The values of onset of strong absorption and volume per atom in this table are calculated, not measured. They come from TM runs in VASP for 6 crystals that contain calcium.

| crystal | structure | onset of absorption above 10 per μm (eV) | volume per atom (Å³) |
|---|---|---|---|
| CaF2 | fluorite | 7.869 | 13.460 |
| Ca4H3F5 | P-43m | 5.204 | 13.350 |
| CaHF | half-Heusler | 5.015 | 13.304 |
| Ca4H7F | P-43m | 3.786 | 13.081 |
| CaH2 | fluorite | 3.454 | 13.029 |
| Ca2ZrTiO6 | P4/mmm | 3.373 | 12.851 |

The onset of strong absorption is highest for CaF2, with 7.869 eV. It is lowest for Ca2ZrTiO6, with 3.373 eV. Every crystal takes the same rank in volume per atom as in onset of strong absorption.